### How crystals that contain oxygen compare in minimum direct gaps

For 7 crystals that contain oxygen, we calculated the minimum direct gaps. The calculations used B3LYP and were carried out in VASP. The geometries used here were relaxed in advance with PBEsol. The mean atomic mass comes from the formula alone, not from the calculations.

| crystal | minimum direct gap (eV) | mean atomic mass (u) |
|---|---|---|
| Cu7AuO4 (P2/m) | 2.229 | 58.8 |
| La2MgGeO6 (P4/mmm) | 4.991 | 47.1 |
| TaVO5 (I4mm) | 1.687 | 44.6 |
| ScZnInO4 (R3m) | 3.829 | 41.3 |
| GeO2 (P3_121) | 5.648 | 34.9 |
| SiGeN2O (Cc) | 5.792 | 28.9 |
| MgAl2O4 (spinel) | 7.598 | 20.3 |

Crystals with a higher mean atomic mass tend to have a smaller minimum direct gap. Cu7AuO4 and TaVO5 go against this tendency. Cu7AuO4 has the higher mean atomic mass, 58.8 u against 44.6 u. Yet its minimum direct gap is larger, 2.229 eV against 1.687 eV. MgAl2O4 has the largest minimum direct gap in the table. The smallest belongs to TaVO5.